For 14 point defects in crystals that contain arsenic, distance to the site's neighbours and change in volume per atom were calculated with SevenNet-l3i5 in SevenNet and are tabulated below.

| crystal | crystal structure | defect | mean distance to neighbours (Å) | change in volume (%) |
|---|---|---|---|---|
| Al3InAs4 | I4/mmm | Cd-doped, cell of 32 atoms | 2.910 | 4.9 |
| Al5InSb3As3 | P3m1 | Pb-doped, cell of 48 atoms | 2.804 | 0.7 |
| AlInAs2 | P-4m2 | Pb-doped, cell of 32 atoms | 2.791 | 0.9 |
| In4AsP3 | Cm | Pb-doped, cell of 32 atoms | 2.733 | 1.2 |
| AlIn5As6 | Cm | Sn-doped, cell of 24 atoms | 2.693 | 0.5 |
| GaAlAs2 | Cm | In-doped, cell of 32 atoms | 2.647 | 1.4 |
| Ga2AsP | P-4m2 | 5% Hg | 2.579 | 1.1 |
| In3As2N | P3m1 | O-doped, cell of 24 atoms | 2.561 | 4.9 |
| CdSnAs2 | I-42d | Ge-doped, cell of 32 atoms | 2.519 | -1.3 |
| AlGa4InAs6 | P3m1 | 16.7% S | 2.488 | -0.5 |
| AlGaSbAs | P3m1 | 11.1% Si | 2.484 | 0.2 |
| AlInAsP | R3m | Zn-doped, cell of 28 atoms | 2.439 | -1.8 |
| BaCu2AsP | I4mm | Si-doped, cell of 25 atoms | 2.405 | -2.3 |
| CuAsS | Pnma | Co-doped, cell of 24 atoms | 2.222 | -1.2 |

For Ga2AsP with 5% Hg and O-doped In3As2N, the distances to the site's neighbours are close (2.579 Å, 2.561 Å), the changes in volume per atom distinctly apart (1.1 %, 4.9 %). Crystals with a larger distance to the site's neighbours mostly have a larger change in volume per atom as well. Pb-doped Al5InSb3As3 and O-doped In3As2N run against this trend. The distance to the site's neighbours of Pb-doped Al5InSb3As3 is larger (2.804 Å against 2.561 Å), but its change in volume per atom is smaller (0.7 % against 4.9 %). Pb-doped AlInAs2 and In-doped GaAlAs2 also deviate, since Pb-doped AlInAs2 has the larger distance to the site's neighbours (2.791 Å vs. 2.647 Å) but the smaller change in volume per atom (0.9 % vs. 1.4 %).